Calculated mean nearest-neighbour distance and surface energy for films with (100) faces

For 14 films with (100) faces we calculated the mean nearest-neighbour distance and surface energy with PET-OMat-S in UPET, and the table collects those values.

```
crystal       crystal structure    film  mean nearest-neighbour distance (Å)  surface energy (J/m²)
CsAuBr3(100)             I4/mmm  11.9 Å                                 2.76                    0.1
InBi(100)                P4/nmm  12.4 Å                                 3.24                    0.3
Ga3As2N(100)              I-4m2   3.8 Å                                 2.17                    0.3
Li3PS4(100)               I-42m  11.2 Å                                 2.17                    0.4
Pd2SiGe(100)               Pmma   9.8 Å                                 2.50                    0.5
SiO2(100)              P4_2/mnm  10.6 Å                                 1.75                    1.0
InNiAg(100)                I4mm   4.7 Å                                 2.64                    1.1
HfTiO4(100)                P2_1   4.9 Å                                 1.93                    1.1
Y2Pd2Pb(100)             P4/mbm   3.9 Å                                 2.90                    1.1
TiNiSi2(100)               Pmmn   3.8 Å                                 2.35                    1.4
TiTaSi2(100)               Cmmm   3.6 Å                                 2.55                    1.9
Fe3NiP2(100)             Pmn2_1   5.3 Å                                 2.25                    1.9
Ni2Pd(100)                 Immm   5.3 Å                                 2.47                    2.0
TaNbN2(100)                Amm2  13.3 Å                                 2.18                    2.7
```

Among these crystals, TaNbN2(100) has the highest surface energy, 2.7 J/m², while CsAuBr3(100) has the lowest, 0.1 J/m². So here the mean nearest-neighbour distance doesn't follow the surface energy in any obvious way.